## Computed mean nearest-neighbour distance and layer spacing for a set of sheets that contain tellurium

Listed below are the mean nearest-neighbour distance and layer spacing of 12 sheets that contain tellurium, as calculated using PBE+D3(BJ) and the VASP code.

| crystal | form | mean nearest-neighbour distance (Å) | layer spacing (Å) |
|---|---|---|---|
| MoTeSe | parallel, Te over Se | 2.60 | 7.290 |
| BiAsTeSe2 | 3 layers | 2.80 | 9.467 |
| Fe4Te3Se | 2 layers | 2.47 | 6.250 |
| NbWTe4 | 2 layers | 2.73 | 6.731 |
| HfTeS | parallel, S over a hollow | 2.66 | 6.569 |
| GaSbTeSe2 | 3 layers | 2.76 | 9.447 |
| ZrTe2 | 5 layers | 2.89 | 6.557 |
| Ce2TeI2 | parallel, I over Ce | 3.15 | 10.964 |
| WTeS | parallel, S over W | 2.52 | 6.432 |
| TaIrTe4 | 2 layers | 2.70 | 6.519 |
| VTe2 | parallel, Te over V | 2.68 | 6.721 |
| NbTeS | 3 layers | 2.58 | 6.403 |

The data suggest that the mean nearest-neighbour distance is generally larger in crystals whose layer spacing is larger. Not all crystals follow this pattern. The layer spacing is larger for MoTeSe (7.290 Å) than for ZrTe2 (6.557 Å), whereas the mean nearest-neighbour distance of MoTeSe (2.60 Å) is smaller than that of ZrTe2 (2.89 Å). Of all entries, Ce2TeI2 shows the largest mean nearest-neighbour distance, 3.15 Å, and Fe4Te3Se the smallest, 2.47 Å.